**Crystals of space group C2, calculated band gaps**

Below are band gaps of 11 crystals of space group C2. We calculated them with GPAW 26.7.0 at the WC level. Structure relaxation was done separately, with r2SCAN. The mean atomic mass is not a calculated result. It follows from the formula.

| crystal | band gap (eV) | mean atomic mass (u) |
|---|---|---|
| Si4GeSnO12 | 3.85 | 27.54 |
| HfTi5C2N2 | 0.00 | 46.99 |
| Al3GaCd2S8 | 2.45 | 45.14 |
| Ti5NbC2N2 | 0.00 | 38.43 |
| Si3SnO8 | 3.64 | 27.58 |
| Hf3Si3N8 | 1.78 | 52.27 |
| Li4HfCO6 | 4.39 | 26.19 |
| Li4TiCO6 | 4.18 | 15.30 |
| In3As2P | 0.00 | 87.55 |
| LuScSi2O7 | 4.63 | 35.28 |
| ZrTiSi2Ge2 | 0.00 | 56.75 |

The mean band gap is 4.14 eV for the 5 crystals that contain oxygen. It is 0.71 eV for all other entries. A larger band gap mostly goes with a lower mean atomic mass here. Hf3Si3N8 and Ti5NbC2N2 go against this tendency. Hf3Si3N8 has the larger band gap (1.78 eV against 0.00 eV), but its mean atomic mass is higher (52.27 u against 38.43 u).

Calculations like these do not show which crystals can be made. A few of the crystals listed exist only on paper.